# Minimum direct gaps computed for crystals that contain phosphorus

For this table I ran VASP with rSCAN on 15 crystals that contain phosphorus and took their minimum direct gaps from the output. I should mention that the geometries were relaxed beforehand with PBE. I added the mean atomic mass for comparison, but it comes straight from the formula rather than from the calculations.

```
crystal      structure  minimum direct gap (eV)  mean atomic mass (u)
Al3Ga2As2P3       Imm2                      1.9                 46.32
Al2In3BP6           Cm                      0.8                 49.59
GaIn2P3         C222_1                      1.1                 65.38
AlP           wurtzite                      2.8                 28.98
Na5SrCaP3        I-4m2                      1.2                 33.56
Al3InP4           P3m1                      2.1                 39.96
AlGaSbP            R3m                      0.7                 62.36
AlGa2As2P         Imm2                      1.5                 57.87
Al5As2P3           R3m                      2.7                 37.77
Al2AsP             R3m                      2.6                 39.96
Ag3PO4           P-43n                      0.6                 52.32
GaP               R-3m                      1.5                 50.35
ScAlP2             R3m                      2.2                 33.47
Li2PdP2O7         Imma                      1.2                 24.52
Al3PN2          Cmc2_1                      3.1                 23.32
```

There is a loose tendency for crystals with a higher mean atomic mass to have a smaller minimum direct gap. Compare Al2AsP with Li2PdP2O7. The mean atomic mass of Al2AsP is 39.96 u, that of Li2PdP2O7 24.52 u, but the minimum direct gap of Al2AsP, 2.6 eV, is larger than that of Li2PdP2O7, 1.2 eV.

Al3Ga2As2P3 is another exception: its mean atomic mass is higher than that of Na5SrCaP3 (46.32 u against 33.56 u), yet its minimum direct gap is larger (1.9 eV against 1.2 eV). The spread in minimum direct gap is set by Al3PN2, at 3.1 eV, and Ag3PO4, at 0.6 eV.